Table: mean nearest-neighbour distance, formation energy and density of states near the Fermi level for crystals that contain zirconium

For 12 crystals that contain zirconium, the mean nearest-neighbour distance, formation energy and density of states near the Fermi level were computed with revPBE in Quantum ESPRESSO. The table shows them. The mean atomic masses are taken from the formulas and were not calculated.

```
crystal     structure  mean atomic mass (u)  mean nearest-neighbour distance (Å)  formation energy (eV/atom)  DOS within 0.2 eV of the Fermi level (states/eV per atom)
ZrN         rock salt                 52.62                                2.304                     −1.6078                                                        0.3
ZrO         rock salt                 53.61                                2.310                     −2.1020                                                        0.5
ZrHfC2         P4/mmm                 73.43                                2.348                     −0.9474                                                        0.1
ZrC         rock salt                 51.62                                2.360                     −0.9155                                                        0.2
ZrNiRuSi2       I-4m2                 61.43                                2.464                     −0.7677                                                        0.5
ZrPtRuSi2       I-4m2                 88.71                                2.498                     −0.8466                                                        0.4
ZrS         rock salt                 61.64                                2.624                     −1.2957                                                        0.7
Zr6SiSnB          P-6                 78.33                                2.727                     −0.5342                                                        0.7
ZrRu        CsCl type                 96.15                                2.842                     −0.6504                                                        0.3
Zr3Si      Cu3Au type                 75.44                                3.062                     −0.3456                                                        1.0
Zr3Al      Cu3Au type                 75.16                                3.112                     −0.2961                                                        0.8
Zr3Hf      Cu3Au type                113.04                                3.214                      0.0472                                                        1.5
```

There is a tendency for the mean nearest-neighbour distance to be larger in crystals whose formation energy is higher. Not every pair follows the tendency. ZrC has a higher formation energy than ZrS (−0.9155 eV/atom against −1.2957 eV/atom), yet its mean nearest-neighbour distance of 2.360 Å is smaller than the 2.624 Å of ZrS.